The following table holds minimum direct gap, minimum optical phonon frequency and maximum zone-centre phonon frequency without LO shift of 13 crystals that contain tellurium, as computed with PBE+D3(BJ) in CP2K.

```
crystal          minimum direct gap (eV)  min. optical phonon at Γ (cm⁻¹)  max. phonon at Γ, no LO shift (cm⁻¹)
Cd2TeSe (P3m1)                     0.201                               25                                   177
GaInTe2 (P-6m2)                    0.227                               30                                   283
Zn2TeS (P3m1)                      0.234                               46                                   299
AlPTe2S2 (C2)                      0.392                               48                                   505
Ga2TeSe (P-3m1)                    0.458                               61                                   321
ZnTe (P6_422)                      0.489                               27                                   202
TeO3 (R-3c)                        0.504                              157                                   650
ZnCdTeSe (Pmm2)                    0.516                              -75                                   220
Zn4TeS3 (Cm)                       0.840                               26                                   313
ZnPbTe2 (P-4m2)                    1.249                               25                                   162
CdPbTeSe (Pmm2)                    1.324                               13                                   163
SnTeO4 (Cmmm)                      1.635                               84                                   643
K8Te3Se (Pm-3m)                    2.186                               57                                   149
```

- K8Te3Se has the largest minimum direct gap in the table, at 2.186 eV, and Cd2TeSe the smallest, at 0.201 eV.
- In this table the maximum zone-centre phonon frequency without LO shift and the minimum direct gap show no clear relation.
- A close match in maximum zone-centre phonon frequency without LO shift (650 cm⁻¹ for TeO3, 643 cm⁻¹ for SnTeO4) goes with a clear difference in minimum direct gap (0.504 eV against 1.635 eV).

Any negative frequency in this table marks an imaginary mode, and an imaginary mode tells us the structure is not stable in this form. Whether each of these crystals can actually be made does not follow from the calculations, and some are known only on paper.